The table covers 11 point defects in crystals that contain scandium. Each row gives outward shift of the neighbours and maximum gap near the Fermi level as calculated with PBE, using VASP 6.6.1.

```
crystal    crystal structure                                             defect  mean outward shift of neighbours (Å)  max. gap near the Fermi level (eV)
ScFeBi2O6                 R3         Bi vacancy (site 2 of 2), cell of 29 atoms                                   0.2                               0.239
ScAlGa2O6                 R3         Ga vacancy (site 1 of 2), cell of 39 atoms                                   0.2                               3.546
ScAlO3                   R3c                       Sc vacancy, cell of 39 atoms                                   0.2                               4.181
Sc4InN5                 C2/m         Sc vacancy (site 2 of 2), cell of 29 atoms                                   0.2                               1.281
YSc3AlN5                 R3m          N vacancy (site 3 of 5), cell of 29 atoms                                   0.1                               0.520
Sc4In3N7                R-3m          N vacancy (site 1 of 4), cell of 41 atoms                                   0.1                               0.340
ScAlN2                  R-3m                        N vacancy, cell of 27 atoms                                   0.1                               0.343
Sc6InN7                 Immm  In-on-Sc antisite (site 3 of 3), cell of 28 atoms                                   0.1                               0.653
ScIn3O6                   R3  Sc-on-In antisite (site 2 of 3), cell of 30 atoms                                  -0.1                               2.217
Sc4AlN5                 R-3m  Al-on-Sc antisite (site 1 of 2), cell of 40 atoms                                  -0.1                               0.285
Sc3AlInN5                R3m  Al-on-Sc antisite (site 3 of 3), cell of 30 atoms                                  -0.1                               1.188
```

Sorting by maximum gap near the Fermi level does not bring the outward shift of the neighbours into any clear order in this set. The Bi vacancy in ScFeBi2O6 has the smallest maximum gap near the Fermi level, 0.239 eV, and the Sc vacancy in ScAlO3 the largest, 4.181 eV. The mean maximum gap near the Fermi level is 2.546 eV among the crystals that contain oxygen (there are 4) and 0.659 eV among the others.